Elastic constant C44 and band gap of crystals that contain molybdenum

We calculated the elastic constant C44 and band gap of 6 crystals that contain molybdenum with optB88-vdW, running the calculations in CP2K 2026.2. The table gathers the results. The mean atomic mass is listed for convenience. It is taken from the formula, not from the calculations.

```
crystal          mean atomic mass (u)  C44 (GPa)  band gap (eV)
MoTeSe (P6_3mc)                 100.8       12.3            0.8
NbMo3 (P4/mmm)                   95.2       83.6            0.0
MoTeS (P6_3mc)                   85.2       15.3            0.4
WMoSe2S2 (P3m1)                  83.6       13.6            0.8
MoP (WC type)                    63.5      159.6            0.0
Mo2SeS3 (P3m1)                   61.2       14.0            0.7
```

For elastic constant C44, the table runs from 12.3 GPa for MoTeSe up to 159.6 GPa for MoP. A crystal with a larger band gap will, more often than not, have a lower elastic constant C44. A mean elastic constant C44 of 13.3 GPa for the 3 crystals that contain selenium stands against 86.2 GPa for all the others.